**Table of elastic constant C12, elastic constant C11 and elastic constant C13 for crystals of space group P3m1**

Calculations with MACE-MPA-0 in MACE yield the elastic constant C12, elastic constant C11 and elastic constant C13 for 11 crystals of space group P3m1. These values make up the table.

```
crystal,C12 (GPa),C11 (GPa),C13 (GPa)
InAlSb2,34.2,71,24.9
Mg2Cd4Se3S3,39.3,68,31.4
TiAlAg,82.0,137,57.2
Al3NiCu,82.7,225,67.9
CeScO3,133.6,160,73.6
ZrSi4Ge2C3,99.6,231,74.1
InBN2,313.8,74,94.0
ScAl2GaN4,109.0,297,94.5
Hf3Al2MoN2,84.7,245,117.4
Ti2Mo2CN3,211.6,535,216.2
HfW2Mo3C6,235.7,588,243.3
```

The elastic constant C11 is highest for HfW2Mo3C6 (588 GPa). It is lowest for Mg2Cd4Se3S3 (68 GPa). Where the elastic constant C11 is higher, the elastic constant C13 is usually higher too. One exception is Al3NiCu. Its elastic constant C11 of 225 GPa exceeds the 74 GPa of InBN2, but its elastic constant C13 (67.9 GPa) is lower than that of InBN2 (94.0 GPa). Of the crystals in the table, 3 contain molybdenum. Their elastic constant C11 averages 456 GPa, against 158 GPa for the others.